**Results table: effective hole mass and band gap of crystals that contain selenium**

For 10 crystals that contain selenium, the effective hole mass and band gap were calculated in VASP at the rev-vdW-DF2 level and are listed below. Before these calculations, all structures were relaxed using PBE+D3(BJ). No calculation is behind the mean atomic mass. It is fixed by the formula.

```
crystal       structure  hole mass (mₑ)  mean atomic mass (u)  band gap (eV)
Nb2Se3SBr4           Cm           1.598                  77.4            0.8
WMoTeSe3         Pmn2_1           1.102                 107.4            0.7
MoSeS              C2/m           0.830                  69.0            0.7
W2SeS3           Pmn2_1           0.683                  90.5            0.8
ScSbTe2Se            Cm           0.658                 100.2            0.4
HfPtSe2S2          P2/m           0.497                  99.3            0.4
ZrPtSe2S2          P2/m           0.458                  84.7            0.3
AlIn3Se4           P3m1           0.186                  85.9            0.6
Al2GaIn9Se12       P31m           0.157                  87.7            0.5
AlGa2In9Se12       P31m           0.123                  89.5            0.4
```

Of all entries, Nb2Se3SBr4 has the largest effective hole mass at 1.598 mₑ, while AlGa2In9Se12 has the smallest at 0.123 mₑ. Band gap and effective hole mass tend to rise together here, with some exceptions. Against the tendency, AlIn3Se4 shows a larger band gap than ScSbTe2Se (0.6 eV vs. 0.4 eV), while its effective hole mass is smaller (0.186 mₑ vs. 0.658 mₑ). The same break in the pattern appears for W2SeS3 and WMoTeSe3. W2SeS3's band gap is larger, at 0.8 eV against 0.7 eV, whereas W2SeS3's effective hole mass is smaller, at 0.683 mₑ against 1.102 mₑ. Of the crystals in the table, 3 contain indium. Their mean effective hole mass is 0.155 mₑ, compared with 0.832 mₑ for the remainder.